### A table of band gap and ionisation energy for films that contain magnesium

The band gap and ionisation energy given below for 10 films that contain magnesium come from calculations with r2SCAN in the unnamed plane-wave code. The geometries used here come from earlier relaxations with PBEsol.

| crystal | crystal structure | film | band gap (eV) | ionisation energy (eV) |
|---|---|---|---|---|
| Mg5Se2S3(010) | Cm | 8.2 Å | 3.630 | 6.58 |
| Mg2Zn3S5(11-20) | R3m | 3.9 Å | 3.629 | 6.60 |
| MgZn2CdS4(11-20) | P3m1 | 3.9 Å | 3.371 | 6.54 |
| Mg3ZnO4(110) | P4/mmm | 10.6 Å | 3.058 | 4.94 |
| MgZn4Se4S(11-20) | R3m | 8.0 Å | 2.708 | 6.12 |
| MgZn3O4(010) | Cm | 8.1 Å | 2.190 | 6.05 |
| MgZn4O5(100) | I-4 | 3.6 Å | 1.821 | 6.56 |
| MgSnAs2(11-20) | R3m | 4.3 Å | 1.527 | 5.64 |
| MgZn2CuO4(110) | – | 8 Å, Mg at the surface | 1.359 | 4.86 |
| Mg9Zn4Sn2O15(100) | – | 13 Å, Sn at the surface | 0.943 | 5.20 |

At one end of the range sits Mg2Zn3S5(11-20), whose ionisation energy is 6.60 eV, and at the other end sits MgZn2CuO4(110), with 4.86 eV. The ionisation energy and the band gap broadly rise together: a higher ionisation energy usually comes with a larger band gap. MgZn4O5(100) and Mg3ZnO4(110) run against this tendency. Although the ionisation energy of MgZn4O5(100) is higher, 6.56 eV as against 4.94 eV, its band gap (1.821 eV) is smaller than that of Mg3ZnO4(110) (3.058 eV).